The table lists the band gap and lattice parameter a of 13 crystals with the wurtzite structure. All values were calculated with optB86b-vdW in VASP.

| crystal | band gap (eV) | a (Å) |
|---|---|---|
| CdSe | 0.5 | 4.3436 |
| InAs | 0.0 | 4.3319 |
| ZnTe | 1.1 | 4.3187 |
| HgS | 0.0 | 4.2050 |
| CdS | 1.1 | 4.1612 |
| AlAs | 1.7 | 4.0261 |
| GaAs | 0.2 | 4.0214 |
| SiGe | 0.4 | 3.9417 |
| LiCl | 6.0 | 3.8901 |
| SnC | 0.8 | 3.5742 |
| MgO | 3.5 | 3.3043 |
| ZnO | 0.8 | 3.2573 |
| TaN | 0.0 | 3.1313 |

No clear trend links the band gap to the lattice parameter a here. In the series AlAs 4.0261 Å, GaAs 4.0214 Å, InAs 4.3319 Å, one element moves down its group. The lattice parameter a does not change in one direction throughout.